**Electron affinity, minimum direct gap and ionisation energy for films that contain silicon: calculated values**

Listed below are 9 films that contain silicon with their electron affinity, minimum direct gap and ionisation energy. All values were calculated with PBE+D3(BJ) in GPAW 26.7.0. All structures used here had first been relaxed with PBEsol.

| crystal | crystal structure | film | electron affinity (eV) | minimum direct gap (eV) | ionisation energy (eV) |
|---|---|---|---|---|---|
| Mg2Si(110) | antifluorite | 11.2 Å | 3.7 | 0.395 | 3.901 |
| CdSiP2(11-20) | R3m | 7.8 Å | 4.6 | 0.724 | 5.145 |
| MgSiN2(110) | I-42d | 9.8 Å | 2.6 | 2.849 | 5.310 |
| Si3N4(0001) | P6_3/m | 4.4 Å | 4.4 | 1.363 | 5.664 |
| Si2GeN4(010) | P2_1/m | 4.4 Å | 5.2 | 0.806 | 5.895 |
| ZnSiN2(010) | Pna2_1 | 9.4 Å | 3.5 | 2.731 | 6.057 |
| MgSiO3(100) | C2/m | 20.7 Å | 3.2 | 3.399 | 6.526 |
| SiGeO4(100) | Cmmm | 12.1 Å | 5.3 | 2.631 | 7.927 |
| SiO2(0001) | P3_221 | 5.4 Å | 4.3 | 3.848 | 7.996 |

Where the minimum direct gap is larger, the ionisation energy is mostly higher too. Against this tendency, MgSiN2(110) has a larger minimum direct gap than Si2GeN4(010) (2.849 eV against 0.806 eV) and still a lower ionisation energy (5.310 eV against 5.895 eV). The ionisation energy ranges from 3.901 eV for Mg2Si(110) to 7.996 eV for SiO2(0001). A mean ionisation energy of 7.483 eV is found for the 3 crystals that contain oxygen, compared with 5.329 eV for the rest.